# Values of lattice parameter a and formation energy across crystals of space group P-43m

This table holds the lattice parameter a and formation energy for 7 crystals of space group P-43m. None of it is measured: the numbers were computed with r2SCAN+D3(BJ), using VASP.

```
crystal     a (Å)  formation energy (eV/atom)
LiAuSb     6.3771                       -0.25
In4Sb3P    6.3597                       -0.21
NaSrIn3P4  6.2576                       -0.42
Al4Sb3P    5.9731                       -0.29
Ga4Sb3P    5.9304                       -0.23
Al4SbAs3   5.7786                       -0.47
Al4PN3     4.6343                       -1.17
```

There is a rough trend in the table: a higher formation energy mostly comes with a larger lattice parameter a. For Ga4Sb3P and NaSrIn3P4 the rule breaks down. The formation energy is -0.23 eV/atom for Ga4Sb3P and -0.42 eV/atom for NaSrIn3P4, while the lattice parameter a is 5.9304 Å for Ga4Sb3P and 6.2576 Å for NaSrIn3P4, so the lattice parameter a of Ga4Sb3P is smaller. No crystal in the table has a formation energy above that of In4Sb3P (-0.21 eV/atom) or below that of Al4PN3 (-1.17 eV/atom).